Calculated maximum zone-centre phonon frequency without LO shift and Young's modulus of crystals that contain zirconium

This section collects maximum zone-centre phonon frequency without LO shift and Young's modulus for 12 crystals that contain zirconium. All values are my own PET-OMat-S results from UPET.

| crystal | structure | max. phonon at Γ, no LO shift (cm⁻¹) | Young's modulus (GPa) |
|---|---|---|---|
| ZrRu3C | Pm-3m | 509.51 | 401 |
| ZrNb2MoN4 | P2/m | 532.77 | 396 |
| ZrHfNbN3 | I4mm | 551.29 | 325 |
| ZrSi7C8 | P3m1 | 888.66 | 324 |
| ZrV2C | Cmcm | 501.94 | 271 |
| ZrTi3Si4 | Cmc2_1 | 455.20 | 222 |
| Zr2NCl | P-6m2 | 456.53 | 195 |
| ZrHfAl2Au2 | P-62m | 318.50 | 151 |
| ZrHf2MoO8 | P2 | 770.22 | 113 |
| Zr3Ta3Sb2 | Pmm2 | 248.12 | 101 |
| Zr2TaCo3 | Cm | 284.93 | 79 |
| ZrNbCu2 | Amm2 | 245.23 | 46 |

ZrSi7C8 has the highest maximum zone-centre phonon frequency without LO shift in the table, at 888.66 cm⁻¹, and ZrNbCu2 the lowest, at 245.23 cm⁻¹. As a rule, a higher maximum zone-centre phonon frequency without LO shift goes with a higher Young's modulus in this table, with some exceptions. ZrHf2MoO8 goes against this. Its maximum zone-centre phonon frequency without LO shift is higher than that of ZrV2C (770.22 cm⁻¹ against 501.94 cm⁻¹), yet its Young's modulus is lower (113 GPa against 271 GPa). Averaged over the 3 crystals that contain carbon, the maximum zone-centre phonon frequency without LO shift is 633.37 cm⁻¹. For the rest it is 429.20 cm⁻¹.